Listed are 13 point defects in crystals that contain sulfur with their density of states near the Fermi level and defect formation energy, all computed at the r2SCAN+D3(BJ) level in GPAW.

```
crystal    crystal structure                                             defect  DOS within 0.4 eV of the Fermi level (states/eV per atom)  defect formation energy (eV)
Nb2PdS3O3                 Cm                   O interstitial, cell of 28 atoms                                                       0.11                        -0.641
TiMoS4                 P-6m2                   S interstitial, cell of 25 atoms                                                       0.17                         1.899
Sn2TeS3                 P3m1  Te-on-Sn antisite (next to 6 S), cell of 24 atoms                                                       0.20                         1.827
NbW3SeS7                P3m1          S vacancy (site 3 of 7), cell of 35 atoms                                                       0.21                         3.761
HfSnTe3S                  Pm         Te vacancy (site 3 of 3), cell of 23 atoms                                                       0.23                         0.933
NbW2MoS8                P3m1          S vacancy (site 7 of 8), cell of 35 atoms                                                       0.23                         3.426
ZrHfTe2S2                 Pm                   H interstitial, cell of 25 atoms                                                       0.24                         0.988
TaMoSe2S2              P-6m2                  Ta interstitial, cell of 25 atoms                                                       0.28                         0.207
NbWSe3S                 P3m1                 Se-on-S antisite, cell of 24 atoms                                                       0.33                         0.439
NbMoSe2S2              P-6m2                Mo-on-Nb antisite, cell of 24 atoms                                                       0.42                         0.699
TaMoS4                 P-6m2                Ta-on-Mo antisite, cell of 24 atoms                                                       0.45                        -0.746
TiWSe2S2               P-6m2                  S-on-W antisite, cell of 24 atoms                                                       0.47                         4.507
TiTa2MoS8               Pmm2  Mo-on-Ta antisite (site 2 of 2), cell of 24 atoms                                                       0.55                         0.664
```

The density of states near the Fermi level is highest for the Mo-on-Ta antisite in TiTa2MoS8 and lowest for the O interstitial in Nb2PdS3O3, at 0.55 states/eV per atom and 0.11 states/eV per atom. No clear link between density of states near the Fermi level and defect formation energy appears here. Mean density of states near the Fermi level: 0.43 states/eV per atom for the 3 crystals that contain tantalum, 0.26 states/eV per atom for the rest. Only neutral defects are considered, and atoms are exchanged with the pure elements in computing their energies.